The band gap and density of crystals of space group Cmcm

The following table holds results for 13 crystals of space group Cmcm, namely their band gap and density. These were computed with rVV10 in the unnamed code.

```
crystal  band gap (eV)  density (g/cm³)
Pb3SO6            2.44             6.80
Pb3SeO6           1.68             6.77
Pb3TeO6           0.81             6.74
GeS               0.73             4.05
PbSe              0.71             7.96
PbTe              0.63             7.85
SnSe              0.46             5.82
TiS5              0.00             2.76
CoPbH3            0.00             7.62
AuO2              0.00             9.24
TaSe5             0.00             6.20
MoSe3             0.00             5.43
Si2Te             0.00             3.85
```

The highest density in the table belongs to AuO2 (9.24 g/cm³), and the lowest to TiS5 (2.76 g/cm³). In this table, the band gap and the density show no clear relation to each other.